Summary of computed volume per atom, formation energy and density for crystals that contain molybdenum

We calculated the volume per atom, formation energy and density of 8 crystals that contain molybdenum with rVV10 as implemented in the unnamed code, and the values are collected in the table.

| crystal | structure | volume per atom (Å³) | formation energy (eV/atom) | density (g/cm³) |
|---|---|---|---|---|
| Ta2Mo2Te7Se | Pm | 26.5 | -0.26 | 8.0 |
| TaMoTe4 | P-6m2 | 27.4 | -0.20 | 8.0 |
| ReMoSe4 | P-6m2 | 21.3 | -0.30 | 7.8 |
| PtMo3Te4Se4 | Pm | 24.3 | -0.23 | 7.4 |
| ZrMo3Te8 | Pm | 27.2 | -0.27 | 7.1 |
| NbWMo2Se8 | P-6m2 | 21.7 | -0.60 | 7.0 |
| MoSeS | P-6m2 | 19.9 | -0.77 | 5.8 |
| MoSnSeS3 | Pm | 22.6 | -0.39 | 4.8 |

In most cases, a higher formation energy was accompanied by a larger volume per atom. The trend was broken by PtMo3Te4Se4 and ZrMo3Te8: although the formation energy was higher for PtMo3Te4Se4 (-0.23 eV/atom) than for ZrMo3Te8 (-0.27 eV/atom), the volume per atom of PtMo3Te4Se4 was smaller, at 24.3 Å³ against 27.2 Å³. Grouping the crystals showed that the 4 that contain tellurium had an average formation energy of -0.24 eV/atom, while the remaining ones had an average of -0.52 eV/atom.